Point defects in crystals that contain magnesium: distance to the site's neighbours and change in volume per atom

For 20 point defects in crystals that contain magnesium, distance to the site's neighbours and change in volume per atom as calculated with PET-OMAD-S using UPET 0.3.1.

| crystal | crystal structure | defect | mean distance to neighbours (Å) | change in volume (%) |
|---|---|---|---|---|
| MgZnO2 | P3m1 | In-doped, cell of 36 atoms | 2.098 | 2.4 |
| Mg2GaAgS4 | Pmn2_1 | Au-doped, cell of 32 atoms | 2.491 | -0.3 |
| Mg3Sb2As2P2 | Cmm2 | 12.5% Si | 2.784 | 0.0 |
| Mg2Ag2CO | R3m | P-doped, −0.8% biaxial strain in the (0001) plane, cell of 24 atoms | 2.460 | 2.2 |
| BaMg2P2 | P-3m1 | 25% Rb | 3.298 | 0.6 |
| Mg3Zn5O8 | P3m1 | Al-doped, cell of 48 atoms | 1.803 | -0.2 |
| Mg4GaBi | R-3m | 14.3% Pb | 2.956 | -0.4 |
| MgAlAu2 | P6_3/mmc | Ga-doped, cell of 32 atoms | 2.651 | 0.2 |
| Mg4CdAg5 | P4/mmm | 6.25% In | 2.881 | 0.4 |
| Mg2AsCl | P3m1 | Se-doped, −1.2% biaxial strain in the (0001) plane, cell of 36 atoms | 2.515 | 0.4 |
| Mg2Cd2Te3Se | Cm | 12.5% In | 2.787 | 0.6 |
| MgMnN2 | I-42d | 25% Li | 2.102 | -1.5 |
| MgO | rock salt | Lu-doped, cell of 54 atoms | 2.203 | 2.1 |
| MgAuSb | I-4m2 | 25% Sn, −2% biaxial strain in the (001) plane | 2.748 | -0.9 |
| MgAl | P2/m | 16.7% Li | 3.053 | -3.3 |
| Mg2Cd3Ag3 | P-6m2 | In-doped, cell of 24 atoms | 2.986 | 0.7 |
| BaMg2Bi2 | P-3m1 | 8.33% Sn | 2.877 | -0.3 |
| Mg4SiSnO8 | F-43m | Cd-doped, cell of 28 atoms | 2.241 | 3.0 |
| Mg5Pb | P-62m | In-doped, cell of 36 atoms | 3.212 | 0.1 |
| MgZn3O4 | P3m1 | 5.56% Al | 1.804 | -0.2 |

Of all entries, Cd-doped Mg4SiSnO8 has the largest change in volume per atom and MgAl with 16.7% Li the smallest change in volume per atom, with 3.0 % and -3.3 %. Distance to the site's neighbours and change in volume per atom show no clear relation in this table. The distance to the site's neighbours of In-doped MgZnO2 (2.098 Å) is close to that of MgMnN2 with 25% Li (2.102 Å), while their change in volume per atom differs clearly, 2.4 % against -1.5 %. Averaged over the 6 crystals that contain oxygen, change in volume per atom is 1.6 %. The remaining crystals average -0.3 %.